For 7 crystals that contain gallium I calculated the densities of states near the Fermi level with LDA, running the calculations in ABINIT. The results are in the table that follows. All structures come from an earlier relaxation with r2SCAN. The mean atomic mass is given by the formula and does not depend on the calculations.

| crystal | mean atomic mass (u) | DOS within 0.2 eV of the Fermi level (states/eV per atom) |
|---|---|---|
| GaInSb2N4 (Pm) | 60.51 | 0.10 |
| GaRu (CsCl type) | 85.40 | 0.89 |
| KGaTeO (Pmm2) | 63.10 | 0.19 |
| AlGaAsN (R3m) | 46.41 | 0.13 |
| KGaSeO (Pmm2) | 50.95 | 0.21 |
| Ga2SbP (R3m) | 73.05 | 0.04 |
| GaBSbAs (Pmm2) | 69.30 | 0.05 |

If I sort the crystals by density of states near the Fermi level, the mean atomic masses show no clear pattern along the list. The highest density of states near the Fermi level in the table belongs to GaRu, at 0.89 states/eV per atom, and the lowest to Ga2SbP, at 0.04 states/eV per atom. If I take the 3 crystals that contain antimony, their densities of states near the Fermi level average 0.06 states/eV per atom. For the rest of the table the average is 0.35 states/eV per atom.